# Table of formation energy and volume per atom for crystals of space group Cmcm

The table below lists the formation energy and volume per atom of 15 crystals of space group Cmcm, all calculated with PBE in VASP.

| crystal | formation energy (eV/atom) | volume per atom (Å³) |
|---|---|---|
| BaSrHf2O6 | −3.40 | 14.34 |
| TaCuO3 | −1.97 | 16.44 |
| Y3Co2Si3 | −0.76 | 18.17 |
| Lu3Fe2Si3 | −0.70 | 17.22 |
| Lu3FeB7 | −0.69 | 10.66 |
| V3PtB3 | −0.62 | 10.27 |
| Y3MnB7 | −0.61 | 11.43 |
| Sm2TbMn2Ge3 | −0.60 | 21.16 |
| DyAl4Ni | −0.55 | 17.25 |
| Er3Al6Ni | −0.42 | 19.99 |
| HoMn2Co3As3 | −0.38 | 14.87 |
| NdIn4Ni | −0.37 | 22.95 |
| SrFeRu2Sn6 | −0.20 | 23.13 |
| Na2ZnGe | −0.15 | 23.71 |
| Y5VCu5 | −0.14 | 21.29 |

Looking at the volume per atom, the largest value belongs to Na2ZnGe (23.71 Å³) and the smallest to V3PtB3 (10.27 Å³). On the whole, the volume per atom rises with the formation energy. Compare V3PtB3 and TaCuO3. V3PtB3 has the higher formation energy, −0.62 eV/atom against −1.97 eV/atom, yet the volume per atom of V3PtB3, at 10.27 Å³, is smaller than the 16.44 Å³ of TaCuO3.